## Table of density of states near the Fermi level and net spin moment per atom for crystals of three elements

For 9 crystals of three elements, we calculated the density of states near the Fermi level and net spin moment per atom with SCAN, using VASP. The results are collected in the table. Before these calculations, the structures had been relaxed with another method, PBEsol.

```
crystal     structure  DOS within 0.2 eV of the Fermi level (states/eV per atom)  net moment per atom (μB)
FeNiPt2          P2/m                                                      0.629                      1.15
NiPtO2           R-3m                                                      0.400                      0.27
CoPtMo6          Pm-3                                                      0.834                      0.31
CoNiCu           P3m1                                                      0.828                      0.82
Co2SiGe        Pmn2_1                                                      0.244                      0.26
MnCoS    half-Heusler                                                      0.644                      1.33
SrMnPb2        P4/nmm                                                      0.660                      0.00
Fe2NiPt          Pmmm                                                      0.589                      1.74
Fe2AsBr           R3m                                                      0.725                      1.30
```

With 0.834 states/eV per atom, the density of states near the Fermi level of CoPtMo6 is the highest in this table. The density of states near the Fermi level of Co2SiGe, 0.244 states/eV per atom, is the lowest. If you sort the crystals by net spin moment per atom, the density of states near the Fermi level column shows no clear pattern.